## Calculated density and volume per atom of crystals that contain antimony

Using VASP with r2SCAN, density and volume per atom were computed for 13 crystals that contain antimony, and these values make up the table below. Mean atomic masses need no calculation of this kind, since they follow from the formula.

```
crystal     structure  density (g/cm³)  volume per atom (Å³)  mean atomic mass (u)
In3BiSb2         P3m1             6.07                 36.35                132.83
Al2BiSb         P-4m2             5.19                 30.79                 96.18
InSb           P4/mmm             6.79                 28.92                118.29
ZnGeSb2          P3m1             5.52                 28.68                 95.38
GaSb         P6_3/mmc             5.65                 28.15                 95.74
In2Sb          P4/nmm             6.93                 28.07                117.13
InSb        CsCl type             7.34                 26.77                118.29
Sb2P      cubic Laves             5.86                 25.95                 91.50
Ga3Sb2P          Imm2             5.21                 25.67                 80.61
Ga3SbAs2         P3m1             5.36                 24.82                 80.13
Ga2SbP          P-4m2             4.99                 24.30                 73.05
SbP            P4/mmm             6.20                 20.44                 76.37
CuSb        rock salt             7.89                 19.49                 92.65
```

Of all entries, In3BiSb2 shows the largest volume per atom (36.35 Å³), while CuSb shows the smallest (19.49 Å³). If the rows are compared pairwise, the one with the larger volume per atom usually also has the higher mean atomic mass. ZnGeSb2 runs against this trend. Its volume per atom is larger than that of InSb (CsCl type) (28.68 Å³ against 26.77 Å³), yet its mean atomic mass is lower (95.38 u against 118.29 u). Averaged over the 4 crystals that contain indium, the volume per atom comes to 30.03 Å³, compared with 25.37 Å³ for the rest.